For 15 crystals that contain aluminium we compute the effective electron mass and effective hole mass with PBEsol+D3(BJ), using SIESTA, and collect the results in the table below. The geometries rest on PBEsol, with which we relax each crystal before the calculations reported here. The mean atomic mass does not come from the calculations. It follows directly from the formula.

| crystal | electron mass (mₑ) | mean atomic mass (u) | hole mass (mₑ) |
|---|---|---|---|
| MgAl2C2 (P-3m1) | 0.36 | 20 | 0.600 |
| Al5InN6 (Cm) | 0.31 | 28 | 0.846 |
| Al2GaP2N (I-4m2) | 0.12 | 33 | 0.254 |
| AlGa5N6 (P3m1) | 0.19 | 38 | 0.514 |
| AlGa6InN8 (Cm) | 0.17 | 42 | 0.516 |
| AlGa7P8 (P-4m2) | 0.32 | 48 | 0.225 |
| Al2GaSbP2 (I-4m2) | 0.33 | 51 | 0.229 |
| AlGa2InAs2P2 (Pm) | 0.09 | 62 | 0.170 |
| Al3GaInAs5 (Imm2) | 0.08 | 64 | 0.173 |
| AlIn4P5 (Cm) | 0.09 | 64 | 0.188 |
| Al3Ga2InAs6 (P1) | 0.07 | 65 | 0.156 |
| AlGa2InAs4 (Pm) | 0.03 | 73 | 0.077 |
| AlGaInAs3 (P1) | 0.05 | 73 | 0.115 |
| Al2GaIn2As5 (R3m) | 0.04 | 73 | 0.091 |
| AlInAs2 (P-4m2) | 0.06 | 73 | 0.122 |

Al5InN6 shows the largest effective hole mass in the table (0.846 mₑ), while AlGa2InAs4 shows the smallest (0.077 mₑ). A larger effective hole mass tends to go with a lower mean atomic mass in this table. Compare AlGa6InN8 with Al2GaP2N. The effective hole mass of AlGa6InN8 is larger (0.516 mₑ against 0.254 mₑ), while its mean atomic mass is higher (42 u against 33 u). Averaged over the 4 crystals that contain nitrogen, the effective hole mass is 0.532 mₑ. For the rest of the table it is 0.195 mₑ. Such calculations do not establish that all of these crystals can be made, and some of them have so far appeared only on paper.